Table of band gap, lattice parameter c and density for crystals of space group R-3c

Each of the 7 crystals of space group R-3c in the table has its band gap, lattice parameter c and density from a calculation with SCAN, run in VASP 6.6.1.

```
crystal  band gap (eV)   c (Å)  density (g/cm³)
ZrHgS3           0.934  17.833              5.7
NaNO3            3.516  15.963              2.4
In2O3            1.715  14.577              7.2
Ga2O3            3.400  13.473              6.4
GaF3             6.061  13.133              4.6
Al2O3            7.191  12.962              4.0
YAlO3            5.665  12.609              5.4
```

Al2O3 has the largest band gap in the table, 7.191 eV, and ZrHgS3 has the smallest, at 0.934 eV. Crystals with a larger lattice parameter c mostly have a smaller band gap.

NaNO3 and In2O3 go against the tendency. With 15.963 Å against 14.577 Å, the lattice parameter c of NaNO3 is larger, while its band gap, 3.516 eV, is larger than that of In2O3, 1.715 eV. The series Al2O3 7.191 eV, Ga2O3 3.400 eV, In2O3 1.715 eV replaces one element by the next one down its group. The band gap decreases at every step.